Screening of crystals that contain arsenic by volume per atom and density

This table brings together the volume per atom and density of 11 crystals that contain arsenic. The numbers come from calculations with r2SCAN in the unnamed plane-wave code. Unlike the other columns, the mean atomic mass is taken straight from the formula.

```
crystal    structure  volume per atom (Å³)  mean atomic mass (u)  density (g/cm³)
B4AsN3         I-42m                   7.6                    20             4.35
LuGaAs2         R-3m                  21.2                    99             7.74
Rb2KAsF6       Fm-3m                  18.7                    40             3.54
Ga3AlAs4       P-43m                  22.8                    67             4.88
As3S      Cu3Au type                  18.4                    64             5.80
Ga3InAs4        Pmm2                  24.1                    78             5.37
Y2AsN           R-3m                  19.2                    67             5.78
SiAs3     Cu3Au type                  18.3                    63             5.72
InB3As4           Cm                  16.9                    56             5.48
Ga3BiAs2        P3m1                  25.7                    95             6.11
CdGeAs2        I-42d                  25.3                    84             5.50
```

Crystals with a higher mean atomic mass mostly have a higher density as well, though the trend is not strict. Not every crystal fits, though. Ga3InAs4 has a mean atomic mass of 78 u against 64 u for As3S, but its density, at 5.37 g/cm³, is lower than the 5.80 g/cm³ of As3S. Ga3InAs4 falls behind As3S in density because its atoms take up more space, 24.1 Å³ per atom compared with 18.4 Å³. That more than makes up for their greater mass. LuGaAs2 stands out with the highest density in the table (7.74 g/cm³), and Rb2KAsF6 has the lowest density (3.54 g/cm³).